Calculated values of distance to the site's neighbours and change in volume per atom are given for 12 point defects in crystals that contain oxygen. All calculations were carried out in UPET 0.3.1 at the PET-OMat-S level.

| crystal | crystal structure | defect | mean distance to neighbours (Å) | change in volume (%) |
|---|---|---|---|---|
| TiSnPb2O6 | P4mm | In-doped, cell of 40 atoms | 2.1451 | 1.599 |
| WSnO5 | C2 | In-doped, cell of 28 atoms | 2.1736 | 1.383 |
| SiSn3O8 | Cmmm | Sb-doped, cell of 24 atoms | 2.0608 | 0.753 |
| MgPbO3 | R3c | 25% Ag | 2.2939 | 3.863 |
| LaAsO4 | I4_1/a | Ge-doped, cell of 24 atoms | 1.7881 | 0.556 |
| SrCu2O2 | I4_1/amd | 12.5% N | 1.8220 | -0.231 |
| CaV2O5 | Pmmn | In-doped, cell of 32 atoms | 1.9791 | 2.657 |
| Ga3InO6 | Cm | 16.7% Si | 1.6738 | 0.915 |
| GeO2 | P4_2/mnm | Ag-doped, cell of 24 atoms | 2.0424 | 3.791 |
| LiNbO3 | R3c | Ga-doped, cell of 40 atoms | 2.0415 | 0.010 |
| GaAgO2 | Pna2_1 | Se-doped, cell of 32 atoms | 2.4129 | 3.681 |
| Ba2TaSnO6 | P4/mmm | 8.33% H | 2.2495 | 5.751 |

The change in volume per atom ranges from -0.231 % for SrCu2O2 with 12.5% N to 5.751 % for Ba2TaSnO6 with 8.33% H. A tendency is seen for the distance to the site's neighbours to be larger where the change in volume per atom is larger. One deviation is found for In-doped CaV2O5 and Sb-doped SiSn3O8. The change in volume per atom is 2.657 % for In-doped CaV2O5 and 0.753 % for Sb-doped SiSn3O8, while the distance to the site's neighbours is 1.9791 Å and 2.0608 Å, so the distance to the site's neighbours of In-doped CaV2O5 is smaller despite its larger change in volume per atom. A further exception is found for Ga3InO6 with 16.7% Si and Ga-doped LiNbO3: the change in volume per atom of Ga3InO6 with 16.7% Si is larger (0.915 % against 0.010 %), yet its distance to the site's neighbours is smaller (1.6738 Å against 2.0415 Å).